# Worked example on crystals that contain silicon: Poisson's ratio, transverse speed of sound and mean nearest-neighbour distance

The values in the table were not taken from experiment but calculated with PET-OMAD-S in UPET: they gave the Poisson's ratio, transverse speed of sound and mean nearest-neighbour distance of 13 crystals that contain silicon. The mean atomic mass in the table was not a result of the calculations but followed directly from the formula.

\begin{tabular}{lrrrrr}
\hline
crystal & structure & mean atomic mass (u) & Poisson's ratio & transverse speed of sound (km/s) & mean nearest-neighbour distance (Å) \\
\hline
SiGe2 & fluorite & 57.8 & 0.460 & 1.022 & 2.648 \\
Pd4Si3Ge & R3 & 72.8 & 0.432 & 1.625 & 2.558 \\
Pd4Si3Ge & Pm & 72.8 & 0.334 & 2.645 & 2.446 \\
Si5Ge2C & P-42m & 37.2 & 0.290 & 3.769 & 2.129 \\
HfFeSi & Pnma & 87.5 & 0.289 & 2.925 & 2.439 \\
SiGe4Sn & P3m1 & 72.9 & 0.276 & 2.532 & 2.459 \\
CaAl2Si2 & P-3m1 & 30.0 & 0.250 & 3.819 & 2.600 \\
LaCu2Si2 & Fmmm & 64.4 & 0.249 & 3.135 & 2.548 \\
Si2B13 & R-3m & 13.1 & 0.234 & 6.128 & 1.795 \\
ZrHfTi2Si4Ge4 & C2 & 64.0 & 0.216 & 3.570 & 2.629 \\
WMoSi4 & Cmme & 65.4 & 0.189 & 4.480 & 2.591 \\
Si7GeC8 & Pm & 22.8 & 0.178 & 6.897 & 1.889 \\
SiO2 & P3\_121 & 20.0 & 0.072 & 3.936 & 1.621 \\
\hline
\end{tabular}

On the whole, the transverse speed of sound was lower where the Poisson's ratio was higher. One exception was Si5Ge2C. Its Poisson's ratio of 0.290 was higher than the 0.276 of SiGe4Sn, but its transverse speed of sound of 3.769 km/s was higher than the 2.532 km/s of SiGe4Sn. Likewise, CaAl2Si2 did not follow the pattern. Its Poisson's ratio was 0.250, higher than the 0.216 of ZrHfTi2Si4Ge4, while its transverse speed of sound was 3.819 km/s and thus higher than the 3.570 km/s found for ZrHfTi2Si4Ge4. The highest transverse speed of sound in the table belonged to Si7GeC8, at 6.897 km/s, while SiGe2 had the lowest transverse speed of sound, at 1.022 km/s.